**The electron affinity, band gap and ionisation energy of sheets that contain sulfur**

For this report, the electron affinity, band gap and ionisation energy of 6 sheets that contain sulfur were calculated with MS2 using VASP 6.6.1, and the results are collected in the following table. All calculations were done on structures that had previously been relaxed with PBE+D3(BJ).

| crystal | form | electron affinity (eV) | band gap (eV) | ionisation energy (eV) |
|---|---|---|---|---|
| ZrS2 | 5 layers | 5.417 | 1.058 | 6.48 |
| PtSnS4 | single layer | 4.763 | 1.584 | 6.35 |
| MoS2 | turned 180°, S over S | 4.252 | 1.612 | 5.86 |
| WMoSe2S2 | single layer | 3.968 | 1.606 | 5.57 |
| WS2 | 2 layers | 3.934 | 1.486 | 5.42 |
| MoSeS | 2 layers | 3.746 | 1.034 | 4.78 |

At 6.48 eV, the ionisation energy of ZrS2 is the highest in the table, whereas MoSeS has the lowest ionisation energy, with 4.78 eV. If the crystals are sorted by ionisation energy, they appear in exactly the same order as when they are sorted by electron affinity, without a single exception. Among the 3 crystals that contain molybdenum, the ionisation energy averages 5.40 eV, whereas the other crystals average 6.08 eV.